Crystals that contain silicon: mean nearest-neighbour distance and band gap

We consider 18 crystals that contain silicon. Their mean nearest-neighbour distance and band gap, given in the table, are results of PBEsol+D3(BJ) calculations carried out in VASP.

```
crystal,structure,mean nearest-neighbour distance (Å),band gap (eV)
SnSiO4,Cmmm,1.832,2.197
SiO2,I-4,1.618,5.846
CdSiN2,P-6m2,1.937,0.000
Mg3ZnSi2O8,R-3m,1.776,3.765
SiGeO4,Cmmm,1.804,3.000
SiGe2Pb3,P3m1,2.695,0.000
ZnIn2SiO6,P-6m2,1.898,0.000
Si2PbC3,Imm2,1.927,0.654
ZnSiN2,P-6m2,1.799,0.000
LiAlSi,half-Heusler,2.525,0.000
SiGe2Sn3,P3m1,2.605,0.000
SiO2,rutile,1.763,5.528
SiGeO4,P-42_1m,1.794,2.915
SiSnPb8,Cm,2.824,0.000
SrAlSiH,P3m1,2.103,0.322
MgSiN2,P-6m2,1.849,0.000
Si3N4,P6_3/m,1.729,4.215
SiGeO4,I4_1md,1.788,2.967
```

For SiO2 (rutile) and SiGeO4 (P-42_1m), the mean nearest-neighbour distances are nearly equal (1.763 Å, 1.794 Å), whereas the band gaps, 5.528 eV and 2.915 eV, differ markedly. The mean nearest-neighbour distance and the band gap tend to move in opposite directions: where the mean nearest-neighbour distance is larger, the band gap is mostly smaller. Consider, as a counterexample, Si2PbC3 and ZnSiN2. The mean nearest-neighbour distance is 1.927 Å for Si2PbC3 and 1.799 Å for ZnSiN2, whereas the band gap is 0.654 eV and 0.000 eV, so the band gap of Si2PbC3 is larger despite its larger mean nearest-neighbour distance. The 8 crystals that contain oxygen have a mean band gap of 3.277 eV, the others one of 0.519 eV. It is well known that PBEsol+D3(BJ) tends to give band gaps smaller than those measured.